### Films with (100) faces: work function and density of states near the Fermi level

Below are calculated values of work function and density of states near the Fermi level for 18 films with (100) faces. The calculations used LDA in Quantum ESPRESSO. Structures were relaxed beforehand with r2SCAN.

```
crystal,crystal structure,film,work function (eV),DOS within 0.2 eV of the Fermi level (states/eV per atom)
YCuAs2(100),P4/nmm,7.7 Å,4.27,0.25
HfSi(100),Pnma,10.3 Å,3.12,0.57
LaRhGe3(100),I4mm,6.6 Å,4.20,0.38
V3B2(100),P4/mbm,11.4 Å,4.39,0.64
ZrTiSi3Ge(100),C2,6.5 Å,4.34,0.61
TiPtSi2(100),Pmn2_1,8.0 Å,4.63,0.50
HfCoNiSi2(100),P4/nmm,7.4 Å,4.83,0.77
WMoN(100),I-4m2,8.5 Å,4.38,0.52
Cu2Pt(100),P2_1/m,8.9 Å,5.62,0.48
Al4RuMo(100),Cmmm,6.8 Å,4.62,0.78
RuWO4(100),Cmmm,10.2 Å,5.88,0.66
BaSi(100),Cmcm,12.3 Å,3.11,0.68
ZrAl3(100),I4/mmm,10.0 Å,4.45,0.42
La2InNi2(100),P4/mbm,11.3 Å,2.93,0.79
NiSi2P3(100),Imm2,5.2 Å,5.36,0.50
Sc2AlSi2(100),P4/mbm,16.4 Å,3.74,0.48
NiIrSi2(100),Pmn2_1,6.9 Å,5.13,0.53
GaSb(100),I-4m2,13.6 Å,4.57,0.46
```

The work function and the density of states near the Fermi level show no clear relation in this table. La2InNi2(100) has the highest density of states near the Fermi level in the table, at 0.79 states/eV per atom. YCuAs2(100) has the lowest, at 0.25 states/eV per atom. TiPtSi2(100) and Al4RuMo(100) have nearly the same work function, at 4.63 eV and 4.62 eV. Their density of states near the Fermi level differs clearly, at 0.50 states/eV per atom and 0.78 states/eV per atom.